Crystals that contain tin and their calculated minimum direct gaps

For 9 crystals that contain tin, the minimum direct gaps were calculated with GLLB-SC using GPAW 26.7.0, and the results are collected in the table below. The crystal structures used in these calculations had previously been relaxed with rev-vdW-DF2. The column for the mean atomic mass is derived from the formula of each crystal rather than from the calculations.

```
crystal	structure	mean atomic mass (u)	minimum direct gap (eV)
MgSnO2	P4mm	44	4.0
ZnGeSn2O4	Cm	55	3.0
GeSnO2	P4mm	56	2.6
GeSnSe2	Pmn2_1	87	1.3
SnPbO2	P4mm	89	2.6
SnPb3O4	P4mm	101	3.2
PtSnSe4	P2_1/m	105	0.4
SnPb3S4	P4mm	109	1.5
SnPb3Se4	P4mm	132	1.2
```

As a general tendency, rather than a rule, the crystals with a higher mean atomic mass are those with a smaller minimum direct gap. The tendency does not hold for SnPb3O4 and GeSnO2. The mean atomic mass is 101 u for SnPb3O4 and 56 u for GeSnO2, but the minimum direct gap of SnPb3O4, 3.2 eV, is larger than the 2.6 eV of GeSnO2.